**Computed volume per atom, lattice parameter b, formation energy and density for crystals of space group Imma that contain ruthenium**

We calculated the volume per atom, lattice parameter b, formation energy and density of 8 crystals of space group Imma that contain ruthenium with PBEsol, running the calculations in VASP. The table gathers the results.

| crystal | volume per atom (Å³) | b (Å) | formation energy (eV/atom) | density (g/cm³) |
|---|---|---|---|---|
| CaRuO3 | 11.3 | 7.6093 | −1.9156 | 5.582 |
| SrRuO3 | 11.9 | 7.7849 | −1.9108 | 6.581 |
| TiNbCoRu | 14.2 | 6.1050 | −0.3257 | 8.783 |
| RuPbO3 | 12.1 | 7.7256 | −1.0537 | 9.798 |
| CeFeRu | 16.1 | 5.5324 | −0.1976 | 10.214 |
| NbCoRu | 13.7 | 4.9789 | −0.1253 | 10.230 |
| CeCoRu | 15.8 | 5.3385 | −0.2405 | 10.546 |
| SrPtRu | 18.9 | 5.5579 | −0.2506 | 11.226 |

For lattice parameter b, the table runs from 4.9789 Å for NbCoRu up to 7.7849 Å for SrRuO3. A crystal with a larger lattice parameter b will, more often than not, have a lower formation energy. Not every pair follows this rule. SrRuO3 has a larger lattice parameter b than CaRuO3 (7.7849 Å against 7.6093 Å), yet its formation energy is higher: −1.9108 eV/atom against −1.9156 eV/atom. If we take only the crystals that contain oxygen, there are 3 of them, and their mean lattice parameter b is 7.7066 Å. The remaining ones come to 5.5025 Å.